## Calculated density, lattice parameter a and density of states near the Fermi level for crystals of space group P4/nmm that contain germanium

Below you will find 20 crystals of space group P4/nmm that contain germanium. Their density, lattice parameter a and density of states near the Fermi level were calculated with r2SCAN, and the unnamed code was the program used.

```
crystal   density (g/cm³)   a (Å)  DOS within 0.2 eV of the Fermi level (states/eV per atom)
NiRuGe              9.796  3.5751                                                       0.52
TiRuGe              7.610  4.0008                                                       0.39
BaIrGe              7.544  4.2007                                                       0.63
ThNi2Ge2            9.908  4.1669                                                       0.45
CaNiGe              4.971  4.1668                                                       0.69
NbGeSb              8.316  3.7309                                                       0.24
ZrGeSb              7.461  3.8233                                                       0.31
RuSiGe              7.379  4.1154                                                       0.27
ThPt2Ge2           13.374  4.3872                                                       0.36
YPt2Ge2            11.241  4.2869                                                       0.49
TiVGe               6.347  3.5694                                                       0.53
NiIrGe             13.614  3.6013                                                       0.89
NiPdGe              9.752  3.6088                                                       0.16
ThCo2Ge2           10.030  4.1596                                                       0.78
YTiGe               5.519  4.0580                                                       0.92
ZrNiGe2             7.581  3.7956                                                       0.61
NaAlGe              3.218  4.1484                                                       0.08
ThCu2Ge2            9.534  4.2206                                                       0.26
TaRuGe             12.342  3.8974                                                       0.58
ZrCuGe2             7.552  3.7883                                                       0.39
```

Comparing lattice parameter a and density in this table, no clear relation between the two appears. If we average separately, the 4 crystals that contain thorium reach a mean lattice parameter a of 4.2336 Å, and the rest reach 3.8979 Å. Even with almost the same lattice parameter a, 4.1669 Å for ThNi2Ge2 and 4.1668 Å for CaNiGe, these two crystals differ clearly in density, at 9.908 g/cm³ and 4.971 g/cm³.